The table lists the mean nearest-neighbour distance and density of 9 crystals of three elements, calculated with PBEsol in GPAW. The mean atomic mass does not come from the calculations. It follows directly from the formula.

| crystal | mean nearest-neighbour distance (Å) | density (g/cm³) | mean atomic mass (u) |
|---|---|---|---|
| YAl2N3 (P3m1) | 1.95 | 4.0 | 30.82 |
| Cr2WB3 (Amm2) | 1.99 | 9.9 | 53.38 |
| Si3Sn2C (I-4m2) | 2.29 | 4.6 | 55.61 |
| Ag2AuCl3 (Cmcm) | 2.57 | 6.8 | 86.51 |
| LiPd2Ge (Heusler) | 2.60 | 9.0 | 73.10 |
| Ga2InAu2 (P6_3/mmc) | 2.66 | 10.8 | 129.64 |
| In2AsP (Imm2) | 2.74 | 6.5 | 83.88 |
| La2In3Pt3 (Amm2) | 2.87 | 11.2 | 150.94 |
| AlTlBi2 (P4/mmm) | 3.34 | 9.8 | 162.33 |

At 3.34 Å, the mean nearest-neighbour distance of AlTlBi2 is the largest in the set. YAl2N3 has the smallest, 1.95 Å. In general, where the mean nearest-neighbour distance is larger, the mean atomic mass is higher too. The trend fails for LiPd2Ge against Ag2AuCl3: LiPd2Ge leads in mean nearest-neighbour distance (2.60 Å against 2.57 Å), but its mean atomic mass is lower (73.10 u against 86.51 u).